I ran optB86b-vdW calculations in VASP for 9 crystals of four elements, and the table gives the resulting minimum direct gap and effective hole mass. Before these calculations, the structures were relaxed with a different method, PBEsol.

| crystal | structure | minimum direct gap (eV) | hole mass (mₑ) |
|---|---|---|---|
| YScInN3 | I4mm | 0.7 | 0.4 |
| Mg2Cd2Te3Se | C2 | 1.4 | 0.3 |
| KLuCdH6 | P3m1 | 1.5 | 0.3 |
| KLuZnH6 | P3m1 | 1.6 | 0.4 |
| HfSi2GeO8 | Pm | 2.0 | 1.6 |
| KCaLuH6 | P-6m2 | 2.3 | 0.8 |
| BaCaTi2O6 | R3m | 2.3 | 1.2 |
| Ca2ZrGeO6 | Amm2 | 3.3 | 1.7 |
| K3NaTe2O6 | P-3 | 3.9 | 2.0 |

On the whole, the minimum direct gap follows the effective hole mass: where the effective hole mass is larger, the minimum direct gap is usually larger too. An exception is YScInN3: its effective hole mass (0.4 mₑ) is larger than that of KLuCdH6 (0.3 mₑ), yet its minimum direct gap (0.7 eV) is smaller than that of KLuCdH6 (1.5 eV). The 4 crystals that contain oxygen have a mean minimum direct gap of 2.9 eV, against 1.5 eV for the others.